### Table of work function and mean nearest-neighbour distance: films that contain ruthenium

For each of 11 films that contain ruthenium, the table lists the work function and mean nearest-neighbour distance. These are computed values, obtained with PBE as implemented in GPAW 26.7.0.

| crystal | crystal structure | film | work function (eV) | mean nearest-neighbour distance (Å) |
|---|---|---|---|---|
| RuAs2(100) | Pnnm | 13.7 Å | 4.788 | 2.43 |
| NiRuGe2(010) | Pmn2_1 | 11.3 Å | 4.485 | 2.42 |
| RuSi(001) | P2_13 | 4.7 Å | 4.624 | 2.40 |
| RuSe2(100) | Pnnm | 12.3 Å | 4.739 | 2.42 |
| ScZrRu2(110) | – | 9 Å, Zr at the surface | 4.157 | 2.72 |
| Al2Ru(110) | I4/mmm | 8.9 Å | 4.417 | 2.57 |
| IrRu(11-20) | WC type | 8.2 Å | 4.745 | 2.59 |
| PdRuGe2(010) | Pmn2_1 | 11.6 Å | 4.687 | 2.51 |
| TaAlCoRu(110) | P4mm | 6.6 Å | 4.683 | 2.55 |
| RuMo(11-20) | WC type | 6.9 Å | 4.123 | 2.60 |
| CoRu4(10-10) | – | 12 Å, Co at the surface | 4.855 | 2.60 |

In this table, the mean nearest-neighbour distance and the work function show no clear relation.